**Films with (10-10) faces: electron affinity, minimum direct gap and ionisation energy**

Using Quantum ESPRESSO at the PBE level, we calculated the electron affinity, minimum direct gap and ionisation energy of 11 films with (10-10) faces. The values are listed below.

```
crystal            crystal structure                     film  electron affinity (eV)  minimum direct gap (eV)  ionisation energy (eV)
InSb(10-10)                 wurtzite                   16.2 Å                   4.229                    0.288                    4.52
TiSiC2(10-10)                 P6_3mc                   11.1 Å                   2.963                    0.295                    3.21
Ba3BiN(10-10)               P6_3/mmc                    6.7 Å                   2.657                    0.453                    3.11
Sc2AlN3(10-10)                     –   8 Å, Sc at the surface                   3.132                    0.832                    3.90
GaN(10-10)                         –  11 Å, Ga at the surface                   4.178                    1.539                    5.67
ZnSe(10-10)                        –  10 Å, Se at the surface                   4.057                    1.647                    5.70
ScAl2Ga3N6(10-10)               P31m                    4.9 Å                   4.026                    1.681                    5.71
Ga3AlN4(10-10)                     –  11 Å, Al at the surface                   3.810                    1.722                    5.43
SiC(10-10)                    P6_3mc         10.7 Å, H-capped                   2.424                    2.579                    5.00
LiI(10-10)                  wurtzite                   15.8 Å                   2.211                    4.358                    6.57
Na2LiF3(10-10)                 P-3m1                    5.5 Å                   1.792                    5.757                    7.49
```

As the minimum direct gap becomes larger, the ionisation energy mostly becomes higher too, with some exceptions. Compare SiC(10-10) with ZnSe(10-10): SiC(10-10) has the larger minimum direct gap (2.579 eV against 1.647 eV) but the lower ionisation energy (5.00 eV against 5.70 eV). Of the crystals in the table, Na2LiF3(10-10) has the highest ionisation energy (7.49 eV) and Ba3BiN(10-10) the lowest ionisation energy (3.11 eV).